For 7 crystals that contain bismuth we calculated the band gap and volume per atom with LAK, using VASP 6.6.1. The results are collected in the table below. The mean atomic mass is listed for reference only. It is taken from the formula and was not calculated.

```
crystal              mean atomic mass (u)  band gap (eV)  volume per atom (Å³)
In3Pd8Bi (P-6m2)                    117.1            0.0                 18.60
Ba2BiSbO6 (C2/m)                     70.1            2.6                 16.07
AlPb2BiO6 (P4/mmm)                   74.6            0.0                 13.36
Zr5Bi3As (P6_3/mcm)                 128.7            0.0                 23.58
Cs12Bi3Sb (Pm-3m)                   146.5            0.6                 52.92
Sr2RuBiO6 (Fm-3m)                    58.1            0.7                 15.05
Sn2Bi2O7 (Fd-3m)                     69.8            3.3                 13.93
```

Sorting by volume per atom and by mean atomic mass gives broadly similar orders, since crystals with a larger volume per atom tend to have a higher mean atomic mass. Sr2RuBiO6 and AlPb2BiO6 go against this tendency. The volume per atom of Sr2RuBiO6 (15.05 Å³) is larger than that of AlPb2BiO6 (13.36 Å³), yet its mean atomic mass (58.1 u) is lower than the mean atomic mass of AlPb2BiO6 (74.6 u). Averaged over the 4 crystals that contain oxygen, the volume per atom is 14.60 Å³, compared with 31.70 Å³ for the remaining crystals.